The densities of states near the Fermi level given here for 9 crystals that contain palladium came from optB88-vdW calculations run in VASP. The crystal structures had been relaxed with r2SCAN before these calculations. The mean atomic mass in the table was not a result of the calculations but followed from the formula.

```
crystal,structure,mean atomic mass (u),DOS within 0.2 eV of the Fermi level (states/eV per atom)
InAu3Pd,P3m1,162.4,0.348
AgAu3Pd,P3m1,161.0,0.326
CuAu3Pd,P3m1,152.2,0.338
LuInPd,P-62m,132.1,0.640
Pd7W,Fm-3m,116.1,1.023
Pd5Sn,R32,108.5,0.644
NiCuPd4Sn2,Pmmm,98.2,0.409
Pd2Pt2Si3Ge,Pm,95.0,0.259
NiPdGe2,Pmn2_1,77.6,0.324
```

Of all entries, Pd7W had the highest density of states near the Fermi level, at 1.023 states/eV per atom, and Pd2Pt2Si3Ge the lowest, at 0.259 states/eV per atom. The mean atomic mass and the density of states near the Fermi level showed no clear relation in this table. Of the crystals in the table, 3 contain gold. Their mean density of states near the Fermi level was 0.337 states/eV per atom, against 0.550 states/eV per atom for the others.